## Minimum direct gaps of crystals that contain titanium

This table summarises the minimum direct gaps of 7 crystals that contain titanium. The values are not measured but were calculated with PBE+U in Quantum ESPRESSO. The structures used here are those obtained from a previous relaxation with PBEsol. The mean atomic mass given in the table is not a result of the calculations but follows directly from the formula.

| crystal | structure | mean atomic mass (u) | minimum direct gap (eV) |
|---|---|---|---|
| TiO2 | C2/m | 26.6 | 3.419 |
| SrSc2TiO6 | Imm2 | 32.1 | 3.218 |
| SrCaZrTiO6 | Pmm2 | 36.3 | 3.169 |
| SrZrTiPbO6 | Pmm2 | 53.0 | 3.152 |
| Sr3TiO5 | I4/mcm | 43.4 | 3.111 |
| Sr2TiSnO6 | P4/mmm | 43.8 | 2.833 |
| BaSrTi2O6 | P4mm | 41.7 | 2.646 |

TiO2 stands at the upper end of the range, with a minimum direct gap of 3.419 eV, and BaSrTi2O6 at the lower end, with 2.646 eV. The table shows a broad inverse tendency: where the minimum direct gap is larger, the mean atomic mass is usually lower.

SrZrTiPbO6 departs from this trend. Its minimum direct gap is larger than that of BaSrTi2O6 (3.152 eV against 2.646 eV), yet its mean atomic mass is higher (53.0 u against 41.7 u). A similar minimum direct gap does not guarantee a similar mean atomic mass: SrCaZrTiO6 and SrZrTiPbO6, at 3.169 eV and 3.152 eV, have a mean atomic mass of 36.3 u and 53.0 u respectively.